Here are 12 crystals that contain antimony with their mean nearest-neighbour distance and formation energy. None of these numbers were measured. They come from N12 calculations run in VASP. No calculation went into the mean atomic mass. The formula determines it.

| crystal | structure | mean nearest-neighbour distance (Å) | formation energy (eV/atom) | mean atomic mass (u) |
|---|---|---|---|---|
| Sb2SeO2 | I4/mmm | 2.414 | -0.8931 | 70.9 |
| In6Sb3PN2 | Cm | 2.419 | 0.3108 | 92.8 |
| ZnSnSbP | Cc | 2.472 | -0.0830 | 84.2 |
| Ni3Sn2Sb | P6/mmm | 2.599 | -0.3561 | 89.2 |
| Ga4CdSb4Se | R3m | 2.608 | -0.2153 | 95.7 |
| NiCuPdSb | Pmmm | 2.651 | -0.2879 | 87.6 |
| In6Sb3As2P | Cm | 2.652 | -0.0726 | 102.9 |
| AlGaInSb3 | P3m1 | 2.677 | -0.0485 | 96.1 |
| MgGeSb2 | I-42d | 2.683 | 0.0312 | 85.1 |
| In6Bi2Sb3P | Cm | 2.748 | 0.0233 | 125.3 |
| GeSb | Pmna | 2.832 | 0.1571 | 97.2 |
| SnSb | Pmna | 3.034 | 0.0068 | 120.2 |

The mean nearest-neighbour distance ranges from 2.414 Å for Sb2SeO2 up to 3.034 Å for SnSb. Crystals with a larger mean nearest-neighbour distance mostly have a higher mean atomic mass as well. The rule is not strict, though. The tendency does not hold for MgGeSb2 and Ga4CdSb4Se. With 2.683 Å against 2.608 Å, MgGeSb2 has the larger mean nearest-neighbour distance, but with 85.1 u against 95.7 u, its mean atomic mass is lower. A further case involves NiCuPdSb and In6Sb3PN2. With a mean nearest-neighbour distance of 2.651 Å, NiCuPdSb is ahead of In6Sb3PN2, which has 2.419 Å. But the mean atomic mass of NiCuPdSb comes to 87.6 u, and that of In6Sb3PN2 to 92.8 u. So the mean atomic mass of NiCuPdSb is lower. Sb2SeO2 and In6Sb3PN2 nearly match in mean nearest-neighbour distance (2.414 Å and 2.419 Å). Their mean atomic mass values, 70.9 u and 92.8 u, are far apart.